Below are the distance to the site's neighbours and change in volume per atom for 8 point defects in crystals that contain silver, calculated with PBEsol as implemented in VASP 6.6.1.

```
crystal     crystal structure                      defect  mean distance to neighbours (Å)  change in volume (%)
Ag2Te                  P2_1/c  As-doped, cell of 24 atoms                            2.759                 -2.15
LaTa2AgO7               I-4m2  Nb-doped, cell of 44 atoms                            2.000                 -0.08
Ag2Pt3                   C2/m                      25% Cd                            2.827                  1.35
TiAg                   P4/nmm                    12.5% Hf                            2.889                  1.95
Sr2AgPtAs2              P-6m2  Au-doped, cell of 24 atoms                            2.506                  0.00
Ta6AgAu                  Pm-3  Pd-doped, cell of 32 atoms                            2.877                 -0.34
Ag3Sb                    Pmmn                    4.17% Pb                            3.121                  2.73
Cd3Ag3Sn2                Pmm2                      25% Ga                            3.013                 -3.50
```

The change in volume per atom is largest for Ag3Sb with 4.17% Pb, at 2.73 %, and smallest for Cd3Ag3Sn2 with 25% Ga, at -3.50 %. In this table the distance to the site's neighbours and the change in volume per atom show no clear relation to each other.